This data set lists the mean nearest-neighbour distance, band gap and in-plane Young's modulus of 8 single layers that contain sulfur, all calculated with PBEsol in the unnamed code.

| crystal | mean nearest-neighbour distance (Å) | band gap (eV) | in-plane Young's modulus (N/m) |
|---|---|---|---|
| VS2 | 2.3317 | 0.0 | 97.50 |
| PtS2 | 2.3765 | 1.8 | 82.47 |
| Ti3SeS5 | 2.4036 | 0.0 | 73.38 |
| Mo4Te4SeS3 | 2.5139 | 1.2 | 107.64 |
| NbSn3S8 | 2.5155 | 0.0 | 60.24 |
| Hf3SeS5 | 2.5378 | 0.9 | 78.36 |
| Zr3SeS5 | 2.5550 | 0.8 | 73.37 |
| SnPbSeS | 2.6566 | 1.1 | 52.02 |

Looking at the in-plane Young's modulus and the mean nearest-neighbour distance side by side, one tends to fall as the other rises: a higher in-plane Young's modulus mostly comes with a smaller mean nearest-neighbour distance. An example that runs the other way is Mo4Te4SeS3, whose in-plane Young's modulus of 107.64 N/m is higher than the 82.47 N/m of PtS2, while its mean nearest-neighbour distance, 2.5139 Å, is larger than the 2.3765 Å found for PtS2.